# Density and mean nearest-neighbour distance across crystals of space group P6_3/mcm

For 19 crystals of space group P6_3/mcm, the density and mean nearest-neighbour distance were computed at the PBEsol level with GPAW 26.7.0. The table gives the results. The mean atomic mass listed here is derived from the formula rather than calculated.

\begin{tabular}{lrrr}
\hline
crystal & mean atomic mass (u) & density (g/cm³) & mean nearest-neighbour distance (Å) \\
\hline
Ba5Bi3 & 164.20 & 6.288 & 3.54 \\
Y5Pb3 & 133.27 & 7.826 & 3.11 \\
Y5Sb3 & 101.23 & 6.352 & 3.05 \\
Zr5CdPb3 & 132.24 & 10.009 & 2.93 \\
Zr5AlSn3 & 93.25 & 7.438 & 2.85 \\
Zr5CuSn3 & 97.31 & 7.903 & 2.81 \\
Hf5Ga3 & 137.70 & 11.905 & 2.75 \\
Hf5Ge3 & 138.79 & 12.346 & 2.72 \\
Ti5Sn3 & 74.43 & 6.694 & 2.72 \\
Hf5Si3 & 122.09 & 11.198 & 2.70 \\
Zr3Ta2Si3 & 89.98 & 8.558 & 2.69 \\
Zr3Mo2Si3 & 68.73 & 6.864 & 2.66 \\
Ti5Ga4 & 57.58 & 6.135 & 2.63 \\
Nb5Si3 & 68.60 & 7.154 & 2.59 \\
Ta5Si3 & 123.63 & 12.997 & 2.59 \\
Ta5As6 & 123.12 & 11.277 & 2.58 \\
Nb5As6 & 83.10 & 7.592 & 2.58 \\
Ti5Ge3 & 57.15 & 6.051 & 2.57 \\
Ti5Si3 & 40.45 & 4.460 & 2.55 \\
\hline
\end{tabular}

Of all entries, Ba5Bi3 has the largest mean nearest-neighbour distance, 3.54 Å, and Ti5Si3 the smallest, 2.55 Å. As the mean nearest-neighbour distance grows, the mean atomic mass tends to grow with it, though not in every case.

Compare Ti5Sn3 and Ta5As6: the mean nearest-neighbour distance is 2.72 Å for Ti5Sn3 and 2.58 Å for Ta5As6, while the mean atomic mass is 74.43 u and 123.12 u. Against the tendency, the mean atomic mass of Ti5Sn3 is lower. Ta5As6 and Ti5Ge3 have nearly the same mean nearest-neighbour distance, 2.58 Å and 2.57 Å, but clearly different mean atomic masses, 123.12 u and 57.15 u. Each step in Ti5Si3 2.55 Å, Ti5Ge3 2.57 Å, Ti5Sn3 2.72 Å takes one element one period further down its group, and each step raises the mean nearest-neighbour distance.